For 13 crystals that contain molybdenum, the density and volume per atom were calculated with revTPSS, using VASP. The results are collected in the table that follows. No calculation was needed for the mean atomic mass, which is fixed by the composition of each crystal.

```
crystal,density (g/cm³),mean atomic mass (u),volume per atom (Å³)
ZrWMoO8 (Cm),4.33,45.36,17.40
MoB (I4_1/amd),8.65,53.38,10.25
ZrMoN2 (P4/mmm),8.08,53.80,11.05
WMo7N8 (P3m1),9.99,60.47,10.05
VMo3Si4Ge4 (Imm2),7.37,61.80,13.92
Zr3Mo2Si3 (P6_3/mcm),6.81,68.73,16.77
TaMoC2 (P-3m1),11.37,75.23,10.99
Nb3Co3Ru5Mo (Pmm2),10.59,88.07,13.80
RuMo (CsCl type),11.08,98.51,14.76
HfMoSi (Ima2),10.42,100.84,16.07
MoSb (NiAs type),8.64,108.86,20.91
TaWMoAs3 (P3m1),11.68,114.25,16.24
WMo (Cmmm),14.82,139.90,15.68
```

- The highest density in the table belongs to WMo (14.82 g/cm³), the lowest to ZrWMoO8 (4.33 g/cm³).
- Broadly speaking, density and mean atomic mass increase together in this table.
- One departure from the rule concerns MoB and Zr3Mo2Si3. Although MoB has the higher density (8.65 g/cm³, compared with 6.81 g/cm³), its mean atomic mass of 53.38 u is lower than the 68.73 u of Zr3Mo2Si3.
- Density is the mean atomic mass divided by the volume per atom. For Zr3Mo2Si3 the volume per atom is 16.77 Å³, while for MoB it is 10.25 Å³, and this difference more than offsets the heavier atoms of Zr3Mo2Si3, making it the less dense crystal.
- A further departure from the trend concerns TaMoC2 and MoSb. Although the density of TaMoC2 is higher, at 11.37 g/cm³ compared with 8.64 g/cm³, its mean atomic mass is lower, with 75.23 u against 108.86 u for MoSb.
- Although the atoms of MoSb are heavier, it is the less dense of the two because they take up more room, with a volume per atom of 20.91 Å³ against 10.99 Å³ for TaMoC2.
- MoB and MoSb have nearly the same density, 8.65 g/cm³ and 8.64 g/cm³, but clearly different mean atomic masses: 53.38 u and 108.86 u.

It should be kept in mind that such calculations say nothing about whether every one of these crystals can be synthesised. Some are known only as theoretical structures.